The values in the table are the transverse speed of sound, elastic constant C44 and Young's modulus of 10 crystals of space group R3m, each calculated with EAM in LAMMPS.

```
crystal   transverse speed of sound (km/s)  C44 (GPa)  Young's modulus (GPa)
CoNi2Cu                              2.892      63.97                 193.98
CoNi2Pt                              2.169      57.23                 164.10
Ni4PdPt2                             2.042      53.62                 152.67
CoNi2Pd2                             2.293      46.78                 142.98
Fe2Co2Pd                             2.321      44.72                 132.55
Fe2Co2Ni                             2.368      41.82                 128.66
Fe2Co2Pt                             1.955      42.43                 122.90
CoCuAg2                              2.046      36.08                 109.37
CoCu2Ag                              1.889      28.54                  90.53
AlCu2Ag2                             1.990      29.51                  87.83
```

The Young's modulus and the elastic constant C44 tended to go up together in this table. The tendency did not hold for Fe2Co2Ni and Fe2Co2Pt. Although Fe2Co2Ni had the higher Young's modulus, 128.66 GPa against 122.90 GPa, its elastic constant C44 was lower (41.82 GPa against 42.43 GPa). Down the group, the elastic constant C44 followed no single direction, as the series Fe2Co2Ni 41.82 GPa, Fe2Co2Pd 44.72 GPa, Fe2Co2Pt 42.43 GPa shows.